Computed values for crystals of three elements: mean nearest-neighbour distance and density

We look at 8 crystals of three elements in this table. The columns hold the mean nearest-neighbour distance and density. Every value was calculated with VASP using PBEsol.

| crystal | mean nearest-neighbour distance (Å) | density (g/cm³) |
|---|---|---|
| Ta4WC5 (C2/m) | 2.1961 | 14.85 |
| TiTaN2 (P-3m1) | 2.1640 | 10.49 |
| FeAuO2 (C2/m) | 1.9953 | 10.04 |
| Zn4Bi2O (I4/mmm) | 2.2859 | 8.61 |
| ZrNb4N5 (Immm) | 2.1814 | 8.22 |
| CoPd3Si8 (Pmmm) | 2.3772 | 5.61 |
| TaNbAl10 (P312) | 2.7862 | 4.70 |
| AlIn3S4 (Pm) | 2.4430 | 4.63 |

For TaNbAl10 the mean nearest-neighbour distance is 2.7862 Å. No crystal in the table goes above that. For FeAuO2 it is 1.9953 Å, and none goes below. A rough rule holds in this set. A larger mean nearest-neighbour distance tends to come with a lower density. Treat it as a tendency only. Here is a case that breaks the rule. Ta4WC5 has a mean nearest-neighbour distance of 2.1961 Å, FeAuO2 one of 1.9953 Å. So the mean nearest-neighbour distance is larger for Ta4WC5. Its density is 14.85 g/cm³, though, and that is higher than 10.04 g/cm³ for FeAuO2. The mean nearest-neighbour distance of Ta4WC5 is 2.1961 Å. That of ZrNb4N5 is 2.1814 Å, almost the same. The density values are 14.85 g/cm³ and 8.22 g/cm³. These differ clearly.